### Results for crystals of three elements: effective electron mass and minimum direct gap

In this round I calculated effective electron mass and minimum direct gap for 13 crystals of three elements using GPAW with PBE+SOC, and I list the values here. For the structures I used geometries previously relaxed with PBEsol.

```json
[
  {"crystal": "Zn3Te2Se (P3m1)", "electron mass (mₑ)": 0.08, "minimum direct gap (eV)": 0.371},
  {"crystal": "Al3SbAs2 (P3m1)", "electron mass (mₑ)": 0.10, "minimum direct gap (eV)": 0.493},
  {"crystal": "Cu4BrCl3 (P3m1)", "electron mass (mₑ)": 0.21, "minimum direct gap (eV)": 0.635},
  {"crystal": "ZrSnC2 (P-4m2)", "electron mass (mₑ)": 0.31, "minimum direct gap (eV)": 0.665},
  {"crystal": "AlGa2As3 (Cm)", "electron mass (mₑ)": 0.06, "minimum direct gap (eV)": 0.729},
  {"crystal": "Ga2AsP (R3m)", "electron mass (mₑ)": 0.09, "minimum direct gap (eV)": 0.975},
  {"crystal": "TiPtGe (half-Heusler)", "electron mass (mₑ)": 0.53, "minimum direct gap (eV)": 1.605},
  {"crystal": "Zr2SN2 (P6_3/mmc)", "electron mass (mₑ)": 0.43, "minimum direct gap (eV)": 1.633},
  {"crystal": "CsAuSe (Cmcm)", "electron mass (mₑ)": 0.41, "minimum direct gap (eV)": 1.867},
  {"crystal": "Hf2SN2 (P6_3/mmc)", "electron mass (mₑ)": 0.45, "minimum direct gap (eV)": 1.881},
  {"crystal": "GeSnO4 (F-43m)", "electron mass (mₑ)": 0.30, "minimum direct gap (eV)": 2.082},
  {"crystal": "Al2AsP (R3m)", "electron mass (mₑ)": 0.32, "minimum direct gap (eV)": 2.136},
  {"crystal": "SiGeO4 (F-43m)", "electron mass (mₑ)": 0.49, "minimum direct gap (eV)": 4.276}
]
```

- I find the largest effective electron mass for TiPtGe, at 0.53 mₑ, and the smallest effective electron mass for AlGa2As3, at 0.06 mₑ.
- I see a general tendency for a larger minimum direct gap to go with a larger effective electron mass.
- The trend does not hold for Al2AsP and TiPtGe. Although the minimum direct gap of Al2AsP is larger (2.136 eV compared with 1.605 eV), its effective electron mass of 0.32 mₑ is smaller than the 0.53 mₑ of TiPtGe.
- I split the table: the mean effective electron mass is 0.14 mₑ for the 4 crystals that contain arsenic and 0.36 mₑ for the remaining ones.